The Debye temperature, net spin moment per atom and formation energy given here for 11 crystals that contain vanadium were obtained by calculation, with PBEsol as the method and the unnamed code as the code.

| crystal | structure | elastic Debye temperature (K) | net moment per atom (μB) | formation energy (eV/atom) |
|---|---|---|---|---|
| VFeRu2 | Heusler | 469 | 1.0 | −0.064 |
| VPt3 | Cu3Au type | 356 | 0.3 | −0.451 |
| VMn2Sn | Heusler | 461 | 0.2 | −0.057 |
| TiVO4 | Pmn2_1 | 555 | 0.2 | −2.719 |
| VSnO4 | P-42_1m | 618 | 0.2 | −2.026 |
| VIrO4 | Cmmm | 513 | 0.1 | −1.632 |
| ZrVN2 | P-3m1 | 745 | 0.0 | −1.235 |
| Ca3VS4 | Pm-3m | 469 | 0.0 | −1.729 |
| MgVO2 | C2/m | 750 | 0.0 | −2.211 |
| VAg3 | P4/mmm | 277 | 0.0 | 0.216 |
| Mg2VO3 | C2/m | 811 | 0.0 | −2.393 |

Of the crystals in the table, Mg2VO3 has the highest Debye temperature, at 811 K, and VAg3 the lowest Debye temperature, at 277 K. As a broad tendency, the crystals with a higher Debye temperature are the ones with a lower formation energy, though not in every case.

Not every pair fits the tendency. The Debye temperature of ZrVN2 (745 K) is higher than that of TiVO4 (555 K), but the formation energy of ZrVN2, −1.235 eV/atom, is higher than the −2.719 eV/atom found for TiVO4. Averaged over the 5 crystals that contain oxygen, the Debye temperature is 649 K. For the rest of the table the mean is 463 K. For VMn2Sn and Ca3VS4, the Debye temperature is almost equal, at 461 K and 469 K, whereas the formation energy is clearly different, at −0.057 eV/atom and −1.729 eV/atom.